## Results for films that contain tellurium, ionisation energy and electron affinity

With HSE06@PBE in GPAW, the ionisation energy and electron affinity were calculated for 10 films that contain tellurium. The results are listed in the table. For the structures, an earlier relaxation with PBE was used.

```
crystal           crystal structure                     film  ionisation energy (eV)  electron affinity (eV)
Na2Te(110)             antifluorite                   12.9 Å                    5.15                     2.5
TeO2(010)                P2_12_12_1                   10.2 Å                    6.70                     2.6
SnPbTeSe(11-20)                 R3m                    8.9 Å                    4.88                     3.6
AgInTe2(110)                  I-42d                    4.6 Å                    5.90                     3.7
Ge2Sn2Te3Se(010)                 Cm                    4.3 Å                    4.91                     3.7
GeTe(11-20)                     R3m                    4.2 Å                    4.78                     3.8
Si5Te2S8(110)                     –  10 Å, Te at the surface                    6.35                     3.8
Cd2TeSe(11-20)                  R3m                    6.8 Å                    5.94                     3.9
AgSbTeSe(11-20)                P3m1                    6.4 Å                    5.07                     4.3
Na2Ag4Te3(110)                    –   8 Å, Ag at the surface                    5.78                     4.8
```

The electron affinity ranges from 2.5 eV for Na2Te(110) to 4.8 eV for Na2Ag4Te3(110). In this table, no clear relation is seen between ionisation energy and electron affinity. Averaged over the 3 crystals that contain silver, the electron affinity is 4.3 eV. Averaged over the others, it is 3.4 eV.